The table lists the density of states near the Fermi level and outward shift of the neighbours of 13 point defects in crystals that contain lithium, calculated with r2SCAN in GPAW 26.7.0.

| crystal | crystal structure | defect | DOS within 0.4 eV of the Fermi level (states/eV per atom) | mean outward shift of neighbours (Å) |
|---|---|---|---|---|
| LiZn2Ru | Heusler | Ru-on-Li antisite, cell of 32 atoms | 0.6 | -0.002 |
| LiPd2Ge | Heusler | Li vacancy, cell of 31 atoms | 0.5 | -0.046 |
| Li | bcc | Li vacancy, cell of 31 atoms | 0.4 | -0.188 |
| Li3In | I4/mmm | In vacancy, cell of 31 atoms | 0.4 | 0.031 |
| Li3Ag | Fm-3m | Li-on-Ag antisite, cell of 32 atoms | 0.4 | 0.085 |
| Li2GaRh | F-43m | Rh vacancy, cell of 31 atoms | 0.3 | -0.018 |
| Li3Pb | Fm-3m | Pb vacancy, cell of 31 atoms | 0.3 | 0.070 |
| Li2AlAg | F-43m | Ag-on-Li antisite (next to 4 Al and 4 Li), cell of 32 atoms | 0.3 | -0.020 |
| Li2AuGe | F-43m | Li-on-Au antisite, cell of 32 atoms | 0.2 | -0.002 |
| Li2CdGe | Heusler | Cd-on-Li antisite, cell of 32 atoms | 0.2 | 0.122 |
| Li2Si | R-3m | Li vacancy (13-fold site), cell of 23 atoms | 0.2 | -0.042 |
| Li2Ga2SiGe | P-4m2 | Ge-on-Ga antisite, cell of 24 atoms | 0.2 | 0.033 |
| LiGa | Fd-3m | Ga-on-Li antisite, cell of 32 atoms | 0.2 | -0.013 |

In this table, the density of states near the Fermi level and the outward shift of the neighbours show no clear relation. The outward shift of the neighbours of the Cd-on-Li antisite in Li2CdGe, 0.122 Å, is the largest value in the table, and that of the Li vacancy in Li, -0.188 Å, is the smallest.